### The minimum direct gaps of crystals that contain germanium

In this section we turn to 16 crystals that contain germanium, whose minimum direct gaps were calculated with optB88-vdW using SIESTA and are set out in the table below. The crystal structures used here had been relaxed beforehand with PBE. The mean atomic mass in the table is not a result of the calculations but follows directly from the chemical formula.

| crystal | structure | minimum direct gap (eV) | mean atomic mass (u) |
|---|---|---|---|
| Si5GeC6 | P3m1 | 3.2 | 24 |
| SiGeO4 | C222_1 | 4.1 | 27 |
| SiGeO4 | Cmmm | 2.4 | 27 |
| SiGeO4 | C2 | 4.1 | 27 |
| Si2GeC3 | P3m1 | 3.2 | 27 |
| SiGeN2O | Cc | 3.7 | 29 |
| Si2GeSnO8 | Cmmm | 2.0 | 31 |
| Si11Ge | Cm | 1.1 | 32 |
| Zr2SiGeO8 | Cmmm | 1.1 | 34 |
| Si5Ge | P3m1 | 1.4 | 36 |
| Mg3CdGe4O8 | Pm | 1.4 | 38 |
| ZrGeO4 | I4_1/a | 3.7 | 38 |
| Si3GeSnPbN8 | Pm | 1.2 | 42 |
| HfGeO4 | Cmmm | 1.3 | 53 |
| ScAuGe | half-Heusler | 0.6 | 105 |
| GeSn4Te4S | R3m | 0.4 | 109 |

The mean atomic mass and the minimum direct gap tend to run in opposite directions: where the mean atomic mass is higher, the minimum direct gap is mostly smaller. A departure from this tendency is seen for ZrGeO4 and Si2GeSnO8. Of the two, ZrGeO4 has the higher mean atomic mass, 38 u compared with 31 u, whereas its minimum direct gap, 3.7 eV, is larger than the 2.0 eV of Si2GeSnO8.